Computed minimum direct gaps for a set of crystals that contain aluminium

What follows is a table of minimum direct gaps for 16 crystals that contain aluminium, computed with PySCF 2.15.1 at the PBE level. Structural relaxation was done in a separate, earlier step with PBEsol, and the values here were computed on the resulting structures. The mean atomic mass in the table is not a result of the calculations but follows directly from the chemical formula.

```
crystal            mean atomic mass (u)  minimum direct gap (eV)
LuAlN2 (P4/mmm)                      57                      0.5
AlInP2 (R3m)                         51                      1.6
AlIn5N6 (P31m)                       57                      0.3
Al5InN6 (P2/m)                       28                      3.6
Al2O3 (R-3c)                         20                      6.1
CsAlSe2 (Fd-3m)                      79                      0.4
ZrAl2PbO6 (R32)                      45                      2.7
AlIn3P4 (P-4m2)                      62                      1.1
Al2AsP (Cm)                          40                      1.8
Ga3AlN4 (P3m1)                       37                      2.3
Al2GaIn3N6 (P31m)                    46                      0.8
InAlN2 (Pmc2_1)                      42                      1.4
Al2O3 (R-3)                          20                      5.9
Al3InAs4 (Cm)                        62                      1.3
LaAlO3 (P3m1)                        43                      2.7
NbAlO4 (P-4m2)                       31                      2.2
```

The minimum direct gap is largest for Al2O3 (R-3c), with 6.1 eV, and smallest for AlIn5N6, with 0.3 eV. Across the table, crystals with a larger minimum direct gap tend to have a lower mean atomic mass, although the trend is not strict. An example that runs the other way is ZrAl2PbO6, whose minimum direct gap of 2.7 eV is larger than the 1.8 eV of Al2AsP, while its mean atomic mass, 45 u, is higher than the 40 u found for Al2AsP.